## Table of mean nearest-neighbour distance and maximum zone-centre phonon frequency without LO shift across crystals of space group Fm-3m that contain tungsten

For 8 crystals of space group Fm-3m that contain tungsten we calculated the mean nearest-neighbour distance and maximum zone-centre phonon frequency without LO shift with r2SCAN, using VASP 6.6.1. The results are collected in the table below.

```
crystal   mean nearest-neighbour distance (Å)  max. phonon at Γ, no LO shift (cm⁻¹)
Ba2CdWO6                                 2.17                                845.87
FeW3                                     2.69                                212.69
Ba2MnWO6                                 2.15                                805.89
AgW3                                     2.76                                169.08
NbW3                                     2.76                                248.32
V3W                                      2.63                                286.02
Ba2CaWO6                                 2.18                                843.90
W3Mo                                     2.74                                223.40
```

In most rows, a larger mean nearest-neighbour distance is paired with a lower maximum zone-centre phonon frequency without LO shift. Treat this as a tendency, not a rule. When NbW3 and FeW3 are compared, the tendency is reversed: NbW3 has the larger mean nearest-neighbour distance, 2.76 Å against 2.69 Å, yet its maximum zone-centre phonon frequency without LO shift is higher, 248.32 cm⁻¹ against 212.69 cm⁻¹.